Volume per atom and density of states near the Fermi level of crystals of space group Immm that contain nitrogen

The table below gives the volume per atom and density of states near the Fermi level of 9 crystals of space group Immm that contain nitrogen, calculated with PBEsol in VASP. Unlike the other columns, the mean atomic mass is taken from the formula rather than from the calculations.

\begin{tabular}{lrrr}
\hline
crystal & volume per atom (Å³) & DOS within 0.2 eV of the Fermi level (states/eV per atom) & mean atomic mass (u) \\
\hline
ZrV4N5 & 9.2 & 0.71 & 37 \\
HfNb4N5 & 10.7 & 0.35 & 62 \\
Hf3GaN2 & 13.9 & 0.28 & 106 \\
Ti4TaN5 & 9.6 & 0.43 & 44 \\
Hf2Nb2SiN5 & 10.4 & 0.36 & 64 \\
TaNb2N3 & 10.5 & 0.44 & 68 \\
Ti2MoN3 & 9.5 & 0.45 & 39 \\
Ti2Nb3CN4 & 10.1 & 0.42 & 44 \\
Nb2WCN2 & 10.6 & 0.49 & 68 \\
\hline
\end{tabular}

In terms of volume per atom, Hf3GaN2 (13.9 Å³) and ZrV4N5 (9.2 Å³) mark the two ends of the range. As a rule, though not without exceptions, the crystals with a larger volume per atom are also those with a higher mean atomic mass. One departure from the trend involves HfNb4N5 and TaNb2N3. The volume per atom is 10.7 Å³ for HfNb4N5 and 10.5 Å³ for TaNb2N3, whereas the mean atomic mass is 62 u and 68 u respectively, so the mean atomic mass of HfNb4N5 is lower despite its larger volume per atom. Among the crystals that contain hafnium, 3 in all, the mean volume per atom comes to 11.7 Å³, whereas the other entries give a mean of 9.9 Å³.